Crystals of space group R-3, with calculated minimum direct gaps

The following 9 crystals of space group R-3 were calculated with HSE06@PBE in GPAW, and the table reports their minimum direct gaps. All calculations start from structures relaxed with PBEsol. The mean atomic mass column follows from the formula of each crystal and is included for reference.

| crystal | mean atomic mass (u) | minimum direct gap (eV) |
|---|---|---|
| Al3InO6 | 29.2 | 5.5 |
| AlBiO3 | 56.8 | 4.6 |
| MgGeO3 | 29.0 | 5.8 |
| Hf3SiO8 | 57.6 | 6.1 |
| Sr2Zr7O16 | 42.8 | 6.2 |
| SiPbB2O6 | 35.3 | 6.1 |
| SnPbB2O6 | 44.4 | 5.4 |
| GePbB2O6 | 39.7 | 5.8 |
| La2TeO6 | 55.7 | 6.0 |

Of all entries, Sr2Zr7O16 shows the largest minimum direct gap (6.2 eV). At the other end stands AlBiO3, with 4.6 eV. The mean atomic masses and minimum direct gaps listed here do not follow each other in any evident way. A consistent decrease of the minimum direct gap is seen down the group: SiPbB2O6 6.1 eV, GePbB2O6 5.8 eV, SnPbB2O6 5.4 eV.